## Calculated distance to the site's neighbours and change in volume per atom for phosphorus-doped crystals that contain oxygen

The table lists the distance to the site's neighbours and change in volume per atom of 9 phosphorus-doped crystals that contain oxygen, calculated with PET-OMat-S in UPET.

```
crystal	crystal structure	defect	mean distance to neighbours (Å)	change in volume (%)
Sn2SeO3	R-3m	P-doped, cell of 24 atoms	2.570	0.11
NbAlO4	C2/m	P-doped, cell of 48 atoms	2.298	2.37
GaAgO2	Pna2_1	P-doped, cell of 32 atoms	2.328	2.42
CaSnO3	R-3	P-doped, cell of 40 atoms	2.569	3.40
BaSr2MgGe2O8	P-3m1	P-doped, cell of 28 atoms	2.179	4.32
Ba3MoO6	C2/m	P-doped, cell of 30 atoms	2.600	4.59
Ba2ZrO4	I4/mmm	P-doped, cell of 35 atoms	2.503	4.94
Rb3NbO8	I-42m	P-doped, cell of 24 atoms	1.658	5.50
GeSnO4	Cmmm	P-doped, cell of 24 atoms	2.371	8.53
```

In this set, the distance to the site's neighbours does not follow the change in volume per atom in any clear way. Of the crystals in the table, P-doped Ba3MoO6 has the largest distance to the site's neighbours, at 2.600 Å, and P-doped Rb3NbO8 has the smallest distance to the site's neighbours, at 1.658 Å.